Using SIESTA at the AM05 level, we obtain the work function and density of states near the Fermi level for 8 films that contain copper. The table below summarizes them. A relaxation with PBEsol precedes these calculations and fixes the crystal structures.

```
crystal,crystal structure,film,work function (eV),DOS within 0.2 eV of the Fermi level (states/eV per atom)
NiCu(10-10),R-3m,4.3 Å,4.7,1.2
TiCuRuW(110),P4mm,6.6 Å,4.5,1.0
Al2CuPt(001),P2_1,4.8 Å,4.5,0.3
AlCu(10-10),R-3m,6.3 Å,4.1,0.3
Al2Cu(110),Pmmm,8.7 Å,4.1,0.4
ZrCuSi2(100),P4/nmm,5.5 Å,4.0,0.6
CoCuSi2(010),Pmc2_1,16.9 Å,3.9,0.4
LaCu2(10-11),P6/mmm,5.3 Å,1.6,0.8
```

The data reveal no systematic link between the density of states near the Fermi level and the work function. The work function spans a range from 1.6 eV for LaCu2(10-11) to 4.7 eV for NiCu(10-10).